Calculated values only: lattice parameter a, elastic constant C44 and maximum zone-centre phonon frequency without LO shift of 10 crystals of space group P-4m2 that contain sulfur, obtained with MACE 0.3.16 at the MACE-MPA-0 level.

```
crystal,a (Å),C44 (GPa),"max. phonon at Γ, no LO shift (cm⁻¹)"
Al2CS,3.46,64,648
ZnBeS2,3.63,59,512
Al3CuP2S2,3.84,45,446
Ga3CuP2S2,3.87,42,346
Zn2SeS,3.95,41,264
Mg2SeS,4.15,27,296
CdHgTeS,4.45,18,234
ZnHgTeS,4.27,11,248
CuHgTeS,4.12,7,250
TiNbS4,4.27,2,252
```

Between CdHgTeS (234 cm⁻¹) and Al2CS (648 cm⁻¹) lies the whole spread of maximum zone-centre phonon frequency without LO shift in this table. Crystals with a larger lattice parameter a mostly have a lower maximum zone-centre phonon frequency without LO shift, though not in every case. Mg2SeS and Zn2SeS go against this: Mg2SeS has the larger lattice parameter a (4.15 Å against 3.95 Å), yet its maximum zone-centre phonon frequency without LO shift is higher, 296 cm⁻¹ against 264 cm⁻¹. Splitting the table, the 3 crystals that contain tellurium give a mean maximum zone-centre phonon frequency without LO shift of 244 cm⁻¹, and the remaining ones 395 cm⁻¹.